**Bulk modulus, isotopically pure lattice thermal conductivity at 300 K and mean nearest-neighbour distance of crystals of space group P-4m2 that contain tellurium**

For 6 crystals of space group P-4m2 that contain tellurium, the table reports bulk modulus, isotopically pure lattice thermal conductivity at 300 K and mean nearest-neighbour distance as obtained from calculations with PET-OMAD-S. These calculations were carried out in UPET.

```
crystal   bulk modulus (GPa)  lattice thermal conductivity at 300 K, single isotopes (W/(m K))  mean nearest-neighbour distance (Å)
Be2TeS                    72                                                              66.9                               2.2197
Be4Te3Se                  63                                                              66.8                               2.3659
InCuTe2                   48                                                               7.8                               2.6274
Cd2TeS                    48                                                               4.5                               2.6159
HgZnTe2                   45                                                               1.6                               2.6885
MgZnTe2                   41                                                              11.0                               2.6806
```

In most cases, a higher isotopically pure lattice thermal conductivity at 300 K goes with a smaller mean nearest-neighbour distance. The trend does not hold for MgZnTe2 relative to Cd2TeS. The isotopically pure lattice thermal conductivity at 300 K is higher for MgZnTe2 (11.0 W/(m K)) than for Cd2TeS (4.5 W/(m K)). The mean nearest-neighbour distance of MgZnTe2 (2.6806 Å) is nonetheless larger than that of Cd2TeS (2.6159 Å). The isotopically pure lattice thermal conductivity at 300 K ranges from 1.6 W/(m K) for HgZnTe2 to 66.9 W/(m K) for Be2TeS.